We begin with a table of 11 films with (100) faces, giving the density of states near the Fermi level and work function of each as calculated with r2SCAN in the program VASP. It should be borne in mind that the atomic positions and cell shapes come from a prior relaxation with PBEsol.

```
crystal       crystal structure                    film  DOS within 0.2 eV of the Fermi level (states/eV per atom)  work function (eV)
HfTi2(100)                 C2/m                   7.3 Å                                                       1.68                 4.6
NiCu2(100)                 Immm                   5.0 Å                                                       1.05                 4.5
TiCd(100)                P4/nmm                   8.6 Å                                                       0.95                 3.9
TaNb3N4(100)               Imm2                   4.4 Å                                                       0.76                 4.0
NbSiAs(100)              P4/nmm                   3.5 Å                                                       0.74                 4.3
Ru3SbP2(100)                  –  8 Å, Sb at the surface                                                       0.64                 4.4
ZrVP(100)                  Pnma                   9.8 Å                                                       0.61                 4.6
Pd2SiGe(100)             Pmn2_1                   3.5 Å                                                       0.41                 4.8
LiLaBi2(100)             P4/nmm                   9.1 Å                                                       0.39                 3.7
InPd2Sb(100)             Pmn2_1                   7.9 Å                                                       0.36                 4.5
Ta5MoC6(100)               C2/m                  14.1 Å                                                       0.31                 4.1
```

The largest work function in the table belongs to Pd2SiGe(100), at 4.8 eV, and the smallest to LiLaBi2(100), at 3.7 eV. No clear tendency links the work functions to the densities of states near the Fermi level of these crystals.